## Calculated distance to the site's neighbours and maximum gap near the Fermi level for point defects in crystals that contain strontium

Entries: 14 point defects in crystals that contain strontium. Columns: distance to the site's neighbours and maximum gap near the Fermi level, as calculated with PBE in VASP.

| crystal | crystal structure | defect | mean distance to neighbours (Å) | max. gap near the Fermi level (eV) |
|---|---|---|---|---|
| Sr2CaO3 | P-3m1 | N-doped, −2.4% biaxial strain in the (0001) plane, cell of 24 atoms | 2.5349 | 2.375 |
| SrTiO3 | Cm | 25% V, +0.75% biaxial strain in the (11-20) plane | 1.9633 | 1.081 |
| SrTi2PbO6 | Pmm2 | 8.33% N | 1.9724 | 1.155 |
| SrZrO3 | Pnma | 25% Na | 2.8199 | 3.722 |
| SrSnO3 | cubic perovskite | Hf-doped, cell of 40 atoms | 2.0615 | 1.698 |
| BaSrTi2O6 | R3m | 8.33% F | 2.2256 | 1.913 |
| SrCu2O2 | I4_1/amd | N-doped, cell of 30 atoms | 1.8109 | 1.534 |
| SrCl2 | fluorite | Br-doped, cell of 24 atoms | 3.1152 | 5.096 |
| BaSr2Ti3O9 | P-3m1 | 11.1% Ni | 1.9428 | 0.993 |
| BaSrZrHfO6 | I-4 | Sb-doped, cell of 40 atoms | 2.1484 | 2.111 |
| Ba2SrO3 | P-3m1 | 25% La | 2.5332 | 2.048 |
| SrMgF4 | Cmc2_1 | Na-doped, cell of 24 atoms | 2.2481 | 6.720 |
| SrClF | P4/nmm | Pb-doped, cell of 24 atoms | 2.5631 | 5.334 |
| Sr2TiPbO6 | P4mm | Ta-doped, cell of 40 atoms | 1.8402 | 0.369 |

Of all entries, Br-doped SrCl2 has the largest distance to the site's neighbours at 3.1152 Å, while N-doped SrCu2O2 has the smallest at 1.8109 Å. Crystals with a larger maximum gap near the Fermi level mostly have a larger distance to the site's neighbours. The comparison between Na-doped SrMgF4 and SrZrO3 with 25% Na breaks the pattern. The maximum gap near the Fermi level is 6.720 eV for Na-doped SrMgF4 and 3.722 eV for SrZrO3 with 25% Na, but the distance to the site's neighbours of Na-doped SrMgF4, 2.2481 Å, is smaller than the 2.8199 Å found for SrZrO3 with 25% Na. Likewise, N-doped SrCu2O2 has a larger maximum gap near the Fermi level than SrTiO3 with 25% V (1.534 eV against 1.081 eV) while its distance to the site's neighbours (1.8109 Å) is smaller than that of SrTiO3 with 25% V (1.9633 Å). Crystals that contain oxygen, 11 in all, show a mean distance to the site's neighbours of 2.1685 Å. For the others the mean is 2.6421 Å.